A survey of crystals of space group Pmm2 by calculated volume per atom, density and density of states near the Fermi level

Calculations with PBEsol in VASP 6.6.1 supply the volume per atom, density and density of states near the Fermi level of the 9 crystals of space group Pmm2 gathered in the following table.

```
crystal     volume per atom (Å³)  density (g/cm³)  DOS within 0.2 eV of the Fermi level (states/eV per atom)
GaIn3Sb3N                  27.32              6.0                                                        0.2
ZrHfTi2Si4                 16.04              6.2                                                        0.4
LaGaTe2H2                  20.44              6.3                                                        0.2
Al3Ir                      14.35              7.9                                                        0.2
HfTi                       19.00              9.9                                                        0.9
Hf3Ge2SnC2                 20.44              8.4                                                        0.5
ZnAg6Sn                    17.06             10.1                                                        0.3
NbCrW2C4                   10.06             11.6                                                        0.4
FeCoNiPt                   11.94             12.8                                                        1.0
```

As a rule, the density tends to be lower where the volume per atom is larger. One exception is Hf3Ge2SnC2: its volume per atom is larger than that of ZrHfTi2Si4 (20.44 Å³ against 16.04 Å³), yet its density, 8.4 g/cm³, is higher than that of ZrHfTi2Si4, 6.2 g/cm³. Although the atoms of Hf3Ge2SnC2 take up more room than those of ZrHfTi2Si4, their mean mass is higher, 102.9 u against 59.7 u, and this makes Hf3Ge2SnC2 the denser crystal. Across the table, the density is highest for FeCoNiPt (12.8 g/cm³) and lowest for GaIn3Sb3N (6.0 g/cm³).